**Crystals with the half-Heusler structure compared by band gap, volume per atom and Fermi velocity**

The table below lists the band gap, volume per atom and Fermi velocity of 9 crystals with the half-Heusler structure, as calculated with PBEsol in Quantum ESPRESSO.

| crystal | band gap (eV) | volume per atom (Å³) | mean Fermi velocity (×10⁵ m/s) |
|---|---|---|---|
| NaScSn | 0.000 | 24.926 | 4.34 |
| InAuSn | 0.000 | 23.785 | 10.90 |
| MnHgSi | 0.000 | 19.308 | 5.40 |
| MnAgSi | 0.000 | 17.256 | 8.81 |
| NbNiSi | 0.000 | 14.731 | 3.18 |
| CoCuPt | 0.000 | 14.279 | 2.35 |
| MgAuN | 0.000 | 13.892 | 3.13 |
| CoMoSi | 0.000 | 13.768 | 1.87 |
| MnCoS | 0.000 | 12.730 | 2.48 |

NaScSn stands at the upper end of the range, with a volume per atom of 24.926 Å³, and MnCoS at the lower end, with 12.730 Å³. A larger volume per atom is, for the most part, accompanied by a higher Fermi velocity. One departure concerns NaScSn and MnAgSi. With a volume per atom of 24.926 Å³, NaScSn exceeds MnAgSi (17.256 Å³), while its Fermi velocity, at 4.34 ×10⁵ m/s, is lower than that of MnAgSi, at 8.81 ×10⁵ m/s. Separating out the 3 crystals that contain cobalt gives a mean volume per atom of 13.592 Å³ for this group and 18.983 Å³ for the others.